**Films that contain indium: work function, density of states near the Fermi level and surface energy**

The table lists the work function, density of states near the Fermi level and surface energy of 8 films that contain indium, calculated with PBEsol in VASP.

| crystal | crystal structure | film | work function (eV) | DOS within 0.2 eV of the Fermi level (states/eV per atom) | surface energy (J/m²) |
|---|---|---|---|---|---|
| InRh(110) | CsCl type | 11.3 Å | 4.7 | 0.41 | 1.248 |
| Ga4In2Au3(10-10) | P-3m1 | 7.7 Å | 4.2 | 0.45 | 0.890 |
| InAuSn(0001) | R-3m | 7.6 Å | 4.3 | 0.55 | 0.523 |
| Na2Li4InSb(10-10) | R-3m | 6.9 Å | 3.1 | 0.41 | 0.624 |
| InBi(110) | zinc blende | 11.8 Å | 4.1 | 0.04 | 0.331 |
| In2AuSb3(010) | Imm2 | 14.0 Å | 4.7 | 0.39 | 0.425 |
| Sc2In(11-20) | P6_3/mmc | 10.0 Å | 3.8 | 1.31 | 1.261 |
| ZnInNiBi(11-20) | P3m1 | 8.6 Å | 4.3 | 0.60 | 0.843 |

Across these crystals, the work function gives no clear guide to the density of states near the Fermi level.